Listed here are 21 crystals of space group Pmm2 that contain arsenic together with their formation energy, band gap, density and mean nearest-neighbour distance, each obtained from an r2SCAN calculation in VASP 6.6.1.

```
crystal,formation energy (eV/atom),band gap (eV),density (g/cm³),mean nearest-neighbour distance (Å)
AlGaIn2SbAs3,-0.3839,0.561,5.169,2.548
CaMgAsCl,-1.4710,0.216,2.981,2.636
HfNb2MoAs4,-0.7296,0.000,8.924,2.615
In4As3P,-0.3852,0.293,5.347,2.603
Al4SbAsP2,-0.5461,0.819,3.295,2.436
Al3Ga3As2N4,-0.6500,0.000,4.854,2.031
TaNb3Sb2As2,-0.4235,0.000,9.107,2.683
TaCd2SbAs4,-0.0246,0.000,6.062,2.562
CaMgAsI,-1.0946,1.471,3.032,2.732
Ag3As,0.1269,0.000,9.259,2.873
AlGaAsN,-0.4905,0.000,4.798,2.097
CoPdBiAs,-0.0323,0.000,10.327,2.524
TaNb3Bi2As2,-0.1500,0.000,10.504,2.708
Al2In2SbAs3,-0.4130,0.891,4.839,2.547
In4SbAs2N,-0.1011,0.000,5.922,2.523
Al3Ga3Sb4As2,-0.3074,0.443,4.749,2.576
In3AgSbAsSe2,-0.3957,0.000,5.591,2.673
CoPtAsP,-0.2325,0.000,10.165,2.373
InBSbAs,0.2430,0.000,5.800,2.286
CoNiAsP,-0.3248,0.000,7.203,2.324
CaMgAsBr,-1.2527,1.474,2.801,2.680
```

Of the crystals in the table, InBSbAs has the highest formation energy, at 0.2430 eV/atom, and CaMgAsCl has the lowest, at -1.4710 eV/atom. Crystals with a higher density tend to have a higher formation energy as well, though the trend is not strict. Not every pair follows it, however. For HfNb2MoAs4 the density is 8.924 g/cm³ and for Al3Ga3Sb4As2 it is 4.749 g/cm³, so HfNb2MoAs4 has the higher density, but its formation energy of -0.7296 eV/atom is lower than the -0.3074 eV/atom found for Al3Ga3Sb4As2. For CaMgAsCl -1.4710 eV/atom, CaMgAsBr -1.2527 eV/atom, CaMgAsI -1.0946 eV/atom, the formation energy climbs at every step as the changing element moves further down its group.